Arsenic-doped crystals: distance to the site's neighbours and change in volume per atom

For 11 arsenic-doped crystals I computed the distance to the site's neighbours and change in volume per atom with PBEsol in VASP 6.6.1, and the results are collected in the table below.

| crystal | crystal structure | defect | mean distance to neighbours (Å) | change in volume (%) |
|---|---|---|---|---|
| BaLi2MgP2O8 | P-3 | As-doped, cell of 42 atoms | 1.708 | 1.5 |
| CoNi2Si6 | I4/mmm | As-doped, cell of 36 atoms | 2.371 | 1.4 |
| Ta4N5 | I4/m | As-doped, cell of 36 atoms | 2.402 | 3.7 |
| ZrSiC2 | R3m | As-doped, cell of 28 atoms | 2.461 | 3.6 |
| SiGe3 | P3m1 | As-doped, cell of 32 atoms | 2.506 | 0.8 |
| Si3Ge2Sn | P3m1 | As-doped, cell of 36 atoms | 2.541 | 0.4 |
| CaTe2 | Pa-3 | As-doped, cell of 24 atoms | 2.559 | −1.1 |
| Al5In3Sb8 | Pm | As-doped, cell of 32 atoms | 2.566 | −1.4 |
| Mg2TeSe | Pmn2_1 | As-doped, cell of 32 atoms | 2.595 | −1.4 |
| Mg2Si | antifluorite | As-doped, cell of 24 atoms | 2.813 | 0.0 |
| Au5Sn | R32 | As-doped, cell of 24 atoms | 2.903 | −1.0 |

The distance to the site's neighbours is largest for As-doped Au5Sn, at 2.903 Å, and smallest for As-doped BaLi2MgP2O8, at 1.708 Å. Crystals with a larger distance to the site's neighbours tend to have a smaller change in volume per atom, though the trend is not strict. The trend breaks for As-doped Au5Sn relative to As-doped Al5In3Sb8, where a larger distance to the site's neighbours (2.903 Å rather than 2.566 Å) comes with a change in volume per atom that is larger, namely −1.0 % rather than −1.4 %.